Below are distance to the site's neighbours and change in volume per atom for 15 bismuth-doped crystals. Every value is a calculated result. The calculations used r2SCAN+D3(BJ) and were run in VASP.

| crystal | crystal structure | defect | mean distance to neighbours (Å) | change in volume (%) |
|---|---|---|---|---|
| WTeSe | P-6m2 | Bi-doped, cell of 24 atoms | 3.027 | 6.2 |
| TiPtTe2Se2 | P-3m1 | Bi-doped, cell of 24 atoms | 2.944 | 6.1 |
| HgS | P3_221 | Bi-doped, cell of 24 atoms | 2.731 | 4.0 |
| Mg8SiGe3 | Pm-3m | Bi-doped, cell of 24 atoms | 2.871 | 3.1 |
| GaInSe2 | P3m1 | Bi-doped, cell of 32 atoms | 2.904 | 1.5 |
| HfTiSe4 | P-3m1 | Bi-doped, cell of 24 atoms | 2.928 | 1.3 |
| ZrHfSe2S2 | P-3m1 | Bi-doped, cell of 24 atoms | 2.713 | 1.3 |
| ZrHfS4 | P2/m | Bi-doped, cell of 24 atoms | 2.755 | 1.1 |
| Mo2SeS3 | P-3m1 | Bi-doped, cell of 36 atoms | 2.888 | 1.1 |
| ZrTiSe4 | P2/m | Bi-doped, cell of 24 atoms | 2.945 | 0.6 |
| HfTiSe2S2 | P3m1 | Bi-doped, cell of 24 atoms | 3.077 | 0.4 |
| Zr2TeSe2S | P3m1 | Bi-doped, cell of 36 atoms | 2.976 | 0.3 |
| WMoTe2Se2 | P3m1 | Bi-doped, cell of 36 atoms | 2.875 | −0.2 |
| Se | P3_121 | Bi-doped, cell of 27 atoms | 2.717 | −0.4 |
| TaWTe2Se2 | P3m1 | Bi-doped, cell of 24 atoms | 3.007 | −0.7 |

No clear tendency links the distance to the site's neighbours to the change in volume per atom in these data. The largest change in volume per atom in the table is that of Bi-doped WTeSe, 6.2 %. The smallest is that of Bi-doped TaWTe2Se2, −0.7 %.